### Calculated band gap, mean nearest-neighbour distance and surface energy for films with (11-20) faces

The table below gives the band gap, mean nearest-neighbour distance and surface energy for 10 films with (11-20) faces. All numbers come from PBEsol calculations run in VASP 6.6.1.

```
crystal	crystal structure	film	band gap (eV)	mean nearest-neighbour distance (Å)	surface energy (J/m²)
MgAlGaO4(11-20)	R3m	7.9 Å	2.5	1.8940	1.03
AlBAs2(11-20)	R3m	3.7 Å	1.5	2.0948	0.54
Mg3P2(11-20)	P-3m1	8.3 Å	0.9	2.5440	0.94
SiPbC2(11-20)	R3m	8.5 Å	0.0	1.9469	1.36
Al2PN(11-20)	P3m1	3.5 Å	2.6	1.9110	0.49
WMoN(11-20)	R3m	4.3 Å	0.0	1.9823	3.10
WP(11-20)	WC type	9.6 Å	0.0	2.4211	2.65
Sc3InN4(11-20)	R-3m	4.8 Å	0.0	2.1743	2.76
In2SbP(11-20)	R-3m	3.9 Å	0.0	2.6104	0.50
MgCdSeS(11-20)	R3m	6.2 Å	2.2	2.4594	0.48
```

The table spans values of the surface energy from 0.48 J/m² to 3.10 J/m². The top value is found for WMoN(11-20). The bottom value is found for MgCdSeS(11-20). Crystals with a higher surface energy tend to have a smaller band gap. This is a general trend and not a strict rule.

Comparing MgAlGaO4(11-20) and In2SbP(11-20) shows an exception. The surface energy is higher for MgAlGaO4(11-20) (1.03 J/m²) than for In2SbP(11-20) (0.50 J/m²). The band gap, however, is larger for MgAlGaO4(11-20) (2.5 eV) than for In2SbP(11-20) (0.0 eV). The 3 crystals that contain nitrogen have a mean surface energy of 2.12 J/m². The other crystals have a mean surface energy of 1.07 J/m².